Calculated shear modulus, density and bulk modulus of crystals that contain zinc

The table below lists the shear modulus, density and bulk modulus of 15 crystals that contain zinc, calculated with Stillinger-Weber in LAMMPS. The mean atomic mass listed in the table is not a calculated result. It follows directly from the chemical formula.

```
crystal       structure  shear modulus (GPa)  density (g/cm³)  mean atomic mass (u)  bulk modulus (GPa)
Zn4TeS3            P3m1                35.81             4.54                 60.66              107.04
Zn4TeSe2S          Amm2                34.15             5.09                 72.39               79.53
Zn3HgTe2SeS        P3m1                26.90             6.13                 95.37               75.38
ZnCdSeS            Pmm2                36.44             5.05                 72.21               68.81
Zn4Te3Se          I-42m                25.82             5.59                 90.41               64.68
ZnCd4HgS6            Cm                34.81             5.24                 75.66               63.88
ZnHg3Se2S2           Pm                23.53             7.32                111.15               63.80
Zn2Cd2HgSe4S         Cm                29.74             5.99                 90.41               63.52
Zn2Cd4Se5S         P3m1                31.71             5.48                 83.94               59.25
ZnHgSe2              Cm                22.41             6.95                105.98               58.52
ZnCd5Se4S2         P3m1                33.59             5.40                 83.95               58.23
Zn4Cd4Te7S           Cm                22.78             5.71                102.28               53.95
Zn2Cd2Te3Se        Fmm2                23.37             5.76                102.17               53.45
Zn4HgTe5            R3m                18.72             6.22                110.01               49.65
ZnCdHgTe3            P1                18.06             6.60                126.86               45.77
```

Crystals with a higher shear modulus tend to have a higher bulk modulus as well. The tendency does not hold for ZnCd5Se4S2 and Zn4Te3Se. Although the shear modulus of ZnCd5Se4S2 is higher (33.59 GPa, compared with 25.82 GPa), its bulk modulus of 58.23 GPa is lower than the 64.68 GPa of Zn4Te3Se.